The values in the table below are the band gap and formation energy of 12 crystals that contain oxygen, calculated with PBEsol+D3(BJ) using the unnamed plane-wave code. I included the mean atomic mass, though it comes from the formula alone and not from the calculations. Band gaps calculated with PBEsol+D3(BJ) are usually smaller than the measured ones.

```json
[
  {"crystal": "SrSnO3", "structure": "cubic perovskite", "band gap (eV)": 1.603, "mean atomic mass (u)": 50.87, "formation energy (eV/atom)": -2.391},
  {"crystal": "ScAl2Ag3O6", "structure": "C2/m", "band gap (eV)": 1.719, "mean atomic mass (u)": 43.21, "formation energy (eV/atom)": -2.115},
  {"crystal": "GaInO3", "structure": "R32", "band gap (eV)": 1.747, "mean atomic mass (u)": 46.51, "formation energy (eV/atom)": -1.797},
  {"crystal": "Sn2CO6", "structure": "C222", "band gap (eV)": 1.763, "mean atomic mass (u)": 38.38, "formation energy (eV/atom)": -1.115},
  {"crystal": "AlGaIn2O6", "structure": "R3", "band gap (eV)": 2.182, "mean atomic mass (u)": 42.23, "formation energy (eV/atom)": -2.069},
  {"crystal": "SO2", "structure": "Aea2", "band gap (eV)": 2.424, "mean atomic mass (u)": 21.35, "formation energy (eV/atom)": -1.130},
  {"crystal": "AlInO3", "structure": "R32", "band gap (eV)": 2.611, "mean atomic mass (u)": 37.96, "formation energy (eV/atom)": -2.338},
  {"crystal": "ZrO2", "structure": "CdI2 type", "band gap (eV)": 3.925, "mean atomic mass (u)": 41.07, "formation energy (eV/atom)": -3.244},
  {"crystal": "Al2O3", "structure": "R3m", "band gap (eV)": 4.195, "mean atomic mass (u)": 20.39, "formation energy (eV/atom)": -3.039},
  {"crystal": "Al2O3", "structure": "C2/m", "band gap (eV)": 4.679, "mean atomic mass (u)": 20.39, "formation energy (eV/atom)": -3.103},
  {"crystal": "Al2O3", "structure": "R-3", "band gap (eV)": 5.995, "mean atomic mass (u)": 20.39, "formation energy (eV/atom)": -3.077},
  {"crystal": "Al2O3", "structure": "R-3c", "band gap (eV)": 6.213, "mean atomic mass (u)": 20.39, "formation energy (eV/atom)": -3.159}
]
```

The band gap and the mean atomic mass broadly run against each other here, so that a larger band gap usually comes with a lower mean atomic mass. Not every pair fits, though. ZrO2 has a band gap of 3.925 eV and SO2 one of 2.424 eV, so ZrO2 is the one with the larger band gap, and still its mean atomic mass of 41.07 u is higher than the 21.35 u of SO2.